## Calculated values: band gap and ionisation energy of films with (100) faces

The table lists the calculated band gap and ionisation energy of 16 films with (100) faces, obtained with PBE in VASP.

| crystal | crystal structure | film | band gap (eV) | ionisation energy (eV) |
|---|---|---|---|---|
| AlGaInAs3(100) | Imm2 | 6.2 Å | 0.292 | 4.99 |
| AlGa2As3(100) | Imm2 | 6.1 Å | 0.351 | 5.13 |
| Si3C(100) | Fmm2 | 6.8 Å | 0.598 | 4.95 |
| Al5AsP4(100) | I-4 | 8.8 Å | 0.616 | 5.24 |
| Sc2GeTe3Se(100) | Imm2 | 11.6 Å | 0.618 | 4.81 |
| Pd2TeSe3(100) | P2_1 | 6.1 Å | 0.747 | 5.06 |
| GaIn2SbAs2(100) | Imm2 | 8.8 Å | 0.852 | 4.83 |
| In3SbP2(100) | I-4m2 | 4.4 Å | 1.019 | 4.72 |
| ZnHg2Te2Se(100) | I-4m2 | 4.5 Å | 1.131 | 5.18 |
| Ga3As2P(100) | Imm2 | 8.0 Å | 1.143 | 5.09 |
| ZnCd2Se3(100) | I-4m2 | 8.5 Å | 1.415 | 5.67 |
| Cd3Se2S(100) | Imm2 | 6.5 Å | 1.544 | 5.73 |
| Li3PS4(100) | I-42m | 8.4 Å | 1.917 | 5.75 |
| ZrTiO4(100) | C2/m | 15.6 Å | 2.308 | 6.08 |
| MgH2(100) | rutile | 13.5 Å | 3.377 | 6.11 |
| Na5Br4Cl(100) | I4/mmm | 8.4 Å | 3.627 | 6.00 |

The ionisation energy ranges from 4.72 eV for In3SbP2(100) to 6.11 eV for MgH2(100). Where the ionisation energy is higher, the band gap is mostly larger as well. AlGa2As3(100) runs against this tendency: its ionisation energy is higher than that of In3SbP2(100) (5.13 eV vs. 4.72 eV), but its band gap is smaller (0.351 eV vs. 1.019 eV). AlGaInAs3(100) and Sc2GeTe3Se(100) also run counter to the trend, with ionisation energy values of 4.99 eV and 4.81 eV but band gap values of 0.292 eV and 0.618 eV, respectively, i.e., a higher ionisation energy but a smaller band gap for AlGaInAs3(100). The 3 crystals that contain indium have a mean ionisation energy of 4.85 eV, the others one of 5.45 eV.